Each row is one of 17 films that contain palladium, and the columns give the work function and density of states near the Fermi level. The numbers are calculated, using LDA as implemented in GPAW. Before any of this, the structures had already been relaxed with PBE.

```
crystal	crystal structure	film	work function (eV)	DOS within 0.2 eV of the Fermi level (states/eV per atom)
PdIr4(100)	C2/m	7.9 Å	5.72	1.32
Co3Ag2Pd(11-20)	–	8 Å, Pd at the surface	4.83	1.25
AuPd(100)	P4/nmm	7.2 Å	5.38	0.97
TiAlPdAs(100)	Pmn2_1	3.6 Å	4.42	0.79
CoPdO2(11-20)	R-3m	7.2 Å	5.06	0.64
CaPd2Ge2(100)	I4/mmm	6.5 Å	4.25	0.54
PdBi2(110)	C2/m	8.2 Å	4.43	0.49
PdTe(11-20)	NiAs type	6.3 Å	5.03	0.46
NiPdGe2(100)	Pmn2_1	7.1 Å	4.77	0.44
PdSbTe(001)	P2_13	10.0 Å	4.87	0.43
Al4AuPd(11-20)	R-3m	8.5 Å	4.67	0.42
SrZnPdSi2(100)	I-4m2	8.5 Å	4.04	0.42
PdPtSiGe(100)	Pmn2_1	7.2 Å	4.93	0.40
Pd2SiGe(100)	Pmn2_1	6.9 Å	4.83	0.36
Ni2PdGe3(010)	–	10 Å, Pd at the surface	4.97	0.34
Cu3Pd(111)	Cu3Au type	8.6 Å	5.13	0.31
PdTeSe(11-20)	P3m1	9.8 Å	4.92	0.31
```

Sorting by work function tells you little about the density of states near the Fermi level. The two don't follow each other in any obvious way in this set. Co3Ag2Pd(11-20) (4.83 eV) and PdSbTe(001) (4.87 eV) are close in work function. In density of states near the Fermi level they are clearly apart, at 1.25 states/eV per atom and 0.43 states/eV per atom.